Results for crystals that contain platinum: degree of spin polarisation near the Fermi level, maximum atomic spin moment and Fermi velocity

The table lists the degree of spin polarisation near the Fermi level, maximum atomic spin moment and Fermi velocity of 8 crystals that contain platinum, calculated with WC in GPAW. All calculations use structures relaxed beforehand with PBE. The calculations do not produce the mean atomic mass. It comes directly from the chemical formula.

| crystal | structure | degree of spin polarisation (%) | mean atomic mass (u) | max. spin moment of an atom (μB) | mean Fermi velocity (×10⁵ m/s) |
|---|---|---|---|---|---|
| Fe2PdPt | P4/mmm | 51 | 103 | 2.89 | 4.53 |
| CoPt | P4/mmm | 64 | 127 | 1.89 | 3.76 |
| Fe2PdPt | P4mm | 48 | 103 | 2.86 | 3.60 |
| FeCoNiPt | Pmmm | 52 | 92 | 2.85 | 3.32 |
| AlCoAgPt | P4mm | 56 | 97 | 1.06 | 2.69 |
| Ni2PdPt | P4mm | 59 | 105 | 0.82 | 2.65 |
| CoPt | CsCl type | 85 | 127 | 1.93 | 2.42 |
| TiFeCoPt | P4mm | 67 | 89 | 2.16 | 2.10 |

Fe2PdPt (P4/mmm) has the highest Fermi velocity in the table, at 4.53 ×10⁵ m/s, and TiFeCoPt the lowest, at 2.10 ×10⁵ m/s. Ranking the crystals by degree of spin polarisation near the Fermi level and by Fermi velocity gives broadly opposite orders, with a higher degree of spin polarisation near the Fermi level usually meaning a lower Fermi velocity.

CoPt (P4/mmm) departs from this tendency: its degree of spin polarisation near the Fermi level is higher than that of FeCoNiPt (64 % against 52 %), yet its Fermi velocity is higher (3.76 ×10⁵ m/s against 3.32 ×10⁵ m/s). The degree of spin polarisation near the Fermi level hardly separates Fe2PdPt (P4/mmm) (51 %) from FeCoNiPt (52 %), while the Fermi velocity does: 4.53 ×10⁵ m/s against 3.32 ×10⁵ m/s. Averaged over the 3 crystals that contain palladium, the Fermi velocity is 3.59 ×10⁵ m/s, compared with 2.86 ×10⁵ m/s for the rest.